Each of the 15 crystals of space group P-3m1 in the table was calculated with PET-OMat-S in UPET, and the columns give the shear modulus and elastic constant C12 that came out.

```
crystal,shear modulus (GPa),C12 (GPa)
Ni3Pd,62,154
HfTi2C2N,170,134
Hf2TaC3,185,126
YScMn2O6,68,125
Sc2HfN3,162,107
Zr2Nb4C3,63,101
AlGa2Co2,67,91
Al6Cu2Pt,40,74
CuAuSb2,18,70
Hf4In2BO,52,65
CrAgTe2,15,44
AlAgTe2,7,44
InAuSn2,7,33
CaMn3Te4,21,28
Mn3CdTe4,12,23
```

The mean shear modulus is 142 GPa among the 4 crystals that contain hafnium and 35 GPa among the rest. If you compare two crystals from the table, the one with the higher shear modulus usually also has the higher elastic constant C12. Compare Sc2HfN3 with Ni3Pd. Although Sc2HfN3 has a higher shear modulus (162 GPa versus 62 GPa), its elastic constant C12 is lower (107 GPa versus 154 GPa).